## Computed band gaps for crystals that contain oxygen

The values in this table come from PBE+U calculations in GPAW and cover the band gaps of 9 crystals that contain oxygen. The crystal structures come from a prior relaxation with PBE. The mean atomic mass in the table follows from the formula and is not a calculated result.

```
crystal,structure,band gap (eV),mean atomic mass (u)
ZnCd3O4,Pm-3m,0.0,58.33
ZnCuO2,P-6m2,0.0,40.23
LuFeBiO,P4/nmm,0.0,113.95
ZnSnO2,P-6m2,0.0,54.02
Rb3K3Au2O2,P-4m2,0.2,79.96
Rb3K3Cu2O2,P-4m2,0.3,53.28
ZnO,wurtzite,0.7,40.69
YFeO3,R3c,1.0,38.55
NiO,rock salt,2.4,37.35
```

In general, the mean atomic mass falls as the band gap rises, although not in every case. Counter to this tendency, the mean atomic mass of Rb3K3Au2O2 (79.96 u) is higher than that of ZnCuO2 (40.23 u), even though the band gap of Rb3K3Au2O2 is larger (0.2 eV vs 0.0 eV).